# Maximum gap near the Fermi level and distance to the site's neighbours across point defects in crystals that contain sulfur

Each row is one of 14 point defects in crystals that contain sulfur, with its maximum gap near the Fermi level and distance to the site's neighbours as calculated with r2SCAN in VASP.

| crystal | crystal structure | defect | max. gap near the Fermi level (eV) | mean distance to neighbours (Å) |
|---|---|---|---|---|
| PdS | P4_2/m | In-doped, cell of 32 atoms | 0.22 | 2.5814 |
| PtS | P4_2/mmc | 12.5% As, −0.75% biaxial strain in the (001) plane | 0.34 | 2.3568 |
| Mg2ZnCdS2O2 | Pm | 25% N | 0.35 | 2.0449 |
| SnS2 | Fd-3m | P-doped, cell of 24 atoms | 0.51 | 2.5841 |
| ZrPtSe2S2 | – | 12.5% Cl, sheet | 0.84 | 2.8097 |
| HfSnS4 | Imma | Sb-doped, cell of 24 atoms | 0.85 | 2.4897 |
| BaZrS3 | Pnma | 12.5% Bi | 1.00 | 2.6830 |
| InS | – | 12.5% P, sheet | 1.11 | 2.5004 |
| Pt3Se4S2 | – | Te-doped, sheet, cell of 27 atoms | 1.45 | 2.6456 |
| Zn5TeSe2S2 | I-4m2 | 10% Al | 1.56 | 2.3012 |
| SiS2 | – | 11.1% Ga, sheet | 1.59 | 2.4180 |
| ZnS | P6_3mc | 4.17% P | 2.40 | 2.3078 |
| Cs4Au6S5 | P31m | 25% Ba | 2.50 | 3.9729 |
| Sr2SnS4 | Ama2 | Ga-doped, cell of 28 atoms | 2.99 | 2.2949 |

Of all the crystals here, Cs4Au6S5 with 25% Ba gives the largest distance to the site's neighbours, 3.9729 Å, and Mg2ZnCdS2O2 with 25% N the smallest distance to the site's neighbours, 2.0449 Å. Knowing the maximum gap near the Fermi level of one of these crystals wouldn't let us guess its distance to the site's neighbours with any confidence. Here's one grouping: 3 crystals that contain zinc, with a mean distance to the site's neighbours of 2.2180 Å, and the others, with a mean of 2.6670 Å.